Crystals that contain gallium: minimum direct gaps

The rows hold 10 crystals that contain gallium. Their minimum direct gaps are calculated values, obtained with r2SCAN in VASP. PBEsol was used for the relaxation that preceded these calculations. Mean atomic mass comes from the formula alone, not from the calculations.

```
crystal    structure  minimum direct gap (eV)  mean atomic mass (u)
AlGa5Sb6          R3                      0.5                    92
Al5GaSb6          Cm                      1.2                    78
GaIn3P4          R3m                      0.9                    67
GaIn2P3         Imm2                      1.4                    65
LuAlGa2S6         R3                      1.8                    53
YGaN2         Pmc2_1                      1.7                    47
Sc2GaBiO6         Cm                      2.7                    46
Al2GaInP4       Pmm2                      1.9                    45
Sc2GaN3         Immm                      2.1                    34
K3GaF6         Fm-3m                      6.8                    30
```

The largest minimum direct gap belongs to K3GaF6 (6.8 eV), and the smallest minimum direct gap to AlGa5Sb6 (0.5 eV). Minimum direct gap and mean atomic mass run in opposite directions, as a rule. A larger minimum direct gap mostly comes with a lower mean atomic mass. Al5GaSb6 and GaIn3P4 go against this. Al5GaSb6 has the larger minimum direct gap (1.2 eV against 0.9 eV) but the higher mean atomic mass (78 u against 67 u).